Crystals of two elements: minimum direct gaps

The numbers below are calculated, not measured: minimum direct gaps for 12 crystals of two elements, obtained with PBE0@PBE in GPAW. The crystal structures were relaxed beforehand with r2SCAN, not with the method used for these values. The mean atomic mass is listed for reference. It is fixed by the composition, not computed.

```
crystal               minimum direct gap (eV)  mean atomic mass (u)
SiC (zinc blende)                        6.42                    20
Si5Ge (Cm)                               1.64                    36
Ca2Si (antifluorite)                     1.77                    36
KCl (CsCl type)                          7.34                    37
Nb2O5 (C2/c)                             5.41                    38
Ge3N4 (P6_3/m)                           4.37                    39
ZrO2 (fluorite)                          6.42                    41
GeC (P3m1)                               4.96                    42
Na3Sb (P6_3/mmc)                         1.60                    48
Si2Sn (I-4m2)                            1.41                    58
Sn3N4 (I-43d)                            1.26                    59
Ru2Ge3 (P-4c2)                           1.43                    84
```

The largest minimum direct gap in the table belongs to KCl (7.34 eV). The smallest belongs to Sn3N4 (1.26 eV). As a rough rule, crystals with a larger minimum direct gap here tend to have a lower mean atomic mass, though not in every case.

For ZrO2 and Si5Ge, the minimum direct gap is 6.42 eV and 1.64 eV, and the mean atomic mass is 41 u and 36 u. Here the crystal with the larger minimum direct gap has the higher mean atomic mass, against the tendency. With a minimum direct gap of 1.41 eV for Si2Sn and 1.43 eV for Ru2Ge3, the two are close in that respect, yet the mean atomic mass is quite different (58 u versus 84 u).